VASP 6.6.1 was used to calculate the volume per atom, formation energy and density of 11 crystals that contain antimony with r2SCAN, and the results were entered in the table.

| crystal | volume per atom (Å³) | formation energy (eV/atom) | density (g/cm³) |
|---|---|---|---|
| PtSb4 (Ccce) | 25.503 | −0.017 | 8.9 |
| Ge2Sb2Te5 (Cm) | 31.820 | −0.043 | 6.0 |
| AlIn5Sb4AsN (Pm) | 29.179 | −0.124 | 5.6 |
| NbCd2SbAs4 (Pmm2) | 28.334 | −0.053 | 5.4 |
| Ga4SbAs3 (P3m1) | 24.265 | −0.357 | 5.3 |
| Ga4Sb2PN (R3m) | 22.129 | −0.040 | 5.3 |
| AlGa6InSb6As2 (Imm2) | 28.230 | −0.236 | 5.3 |
| AlGa2InSb3As (Cm) | 28.918 | −0.259 | 5.2 |
| Ga3InSb2P2 (R3m) | 25.839 | −0.292 | 5.1 |
| Al5InSb6 (Pm) | 30.406 | −0.248 | 4.5 |
| AlGa3SbP5 (R3m) | 22.121 | −0.303 | 3.8 |

The table showed a tendency for crystals of higher formation energy to have a higher density. Compared with Ga4SbAs3, Al5InSb6 had a higher formation energy, −0.248 eV/atom against −0.357 eV/atom, but a lower density, 4.5 g/cm³ against 5.3 g/cm³, contrary to the tendency. The tendency did not hold for Ga4Sb2PN and AlIn5Sb4AsN either. Of the two, Ga4Sb2PN had the higher formation energy (−0.040 eV/atom, against −0.124 eV/atom for AlIn5Sb4AsN), and yet the density of Ga4Sb2PN, 5.3 g/cm³, was lower than the 5.6 g/cm³ of AlIn5Sb4AsN.